The table below lists the mean nearest-neighbour distance, maximum zone-centre phonon frequency without LO shift, Young's modulus and bulk modulus of 18 crystals that contain tungsten. All values were calculated with MACE-MPA-0 in MACE 0.3.16.

| crystal | structure | mean nearest-neighbour distance (Å) | max. phonon at Γ, no LO shift (cm⁻¹) | Young's modulus (GPa) | bulk modulus (GPa) |
|---|---|---|---|---|---|
| TaIrWMo | F-43m | 2.752 | 186 | 116.79 | 276.94 |
| NbNiWMo | F-43m | 2.702 | 185 | 119.73 | 233.10 |
| Zr2NbW3N6 | P3m1 | 2.211 | 521 | 132.86 | 243.41 |
| Cu5W | R-3c | 2.578 | 222 | 143.51 | 182.71 |
| HfWSnC | R3m | 2.372 | 410 | 166.83 | 151.62 |
| TiTaW2 | P4mm | 2.762 | 245 | 195.69 | 187.00 |
| NbIr2WO8 | Pmmm | 2.035 | 634 | 200.60 | 223.12 |
| NbAl10W | P312 | 2.740 | 347 | 200.85 | 142.91 |
| NiW3 | Cu3Au type | 2.744 | 155 | 205.66 | 286.29 |
| Ta5WN3 | Cm | 2.142 | 543 | 293.67 | 297.56 |
| WMo3 | C2/m | 2.732 | 244 | 325.79 | 324.70 |
| ZrHf2WN4 | P3m1 | 2.238 | 557 | 326.40 | 247.07 |
| NbW5 | Cmmm | 2.746 | 220 | 345.64 | 334.37 |
| TiWSi4 | Cmmm | 2.595 | 398 | 355.81 | 211.97 |
| VW2Si5Ge | Cm | 2.578 | 386 | 380.61 | 237.21 |
| Co5IrW2 | Amm2 | 2.520 | 264 | 380.62 | 291.24 |
| TaW3Si8 | Cmmm | 2.622 | 406 | 445.05 | 274.45 |
| WMo3N4 | P-3m1 | 2.160 | 616 | 559.66 | 438.52 |

- The mean nearest-neighbour distance and the maximum zone-centre phonon frequency without LO shift broadly run in opposite directions.
- One exception is TiTaW2. Its mean nearest-neighbour distance of 2.762 Å exceeds the 2.702 Å of NbNiWMo, but its maximum zone-centre phonon frequency without LO shift (245 cm⁻¹) is higher than that of NbNiWMo (185 cm⁻¹).
- With a mean nearest-neighbour distance of 2.740 Å, NbAl10W is close to NiW3 at 2.744 Å. Its maximum zone-centre phonon frequency without LO shift of 347 cm⁻¹, however, lies well apart from the 155 cm⁻¹ of NiW3.